The rows hold 11 crystals that contain bismuth. Their density and volume per atom are calculated values, obtained with PBE+D3 in CP2K. Unlike the other values, mean atomic mass is taken directly from the formula.

```
crystal        structure  mean atomic mass (u)  density (g/cm³)  volume per atom (Å³)
CsBi2        cubic Laves                   184              7.8                  39.3
BaSrHgBi2           Ima2                   169              7.3                  38.6
BaSr3Hg2Bi4           Cm                   164              7.3                  37.4
Bi3SbTe6              Pm                   151              7.2                  34.7
BiSbTe2             P3m1                   146              7.2                  33.7
BiSb3Te6             R3m                   134              6.6                  33.5
Ca4BiAs             I4mm                    74              4.1                  30.0
BiSb3Se6             R3m                   105              6.3                  27.7
Al4BiAs3            P3m1                    68              4.4                  25.4
Cu3BiP2Cl2          Fmm2                    67              5.4                  20.4
CuBiTeO           P4/nmm                   104              8.8                  19.5
```

Density and mean atomic mass go together, as a rule. A higher density mostly comes with a higher mean atomic mass. Compare CuBiTeO with Bi3SbTe6. The density is 8.8 g/cm³ for CuBiTeO and 7.2 g/cm³ for Bi3SbTe6. The mean atomic mass is 104 u and 151 u. So CuBiTeO has the higher density and yet the lower mean atomic mass. Heavier atoms, yet lower density: this holds for Bi3SbTe6 compared with CuBiTeO because its atoms take more room, 34.7 Å³ against 19.5 Å³. Density is mass per atom over volume per atom.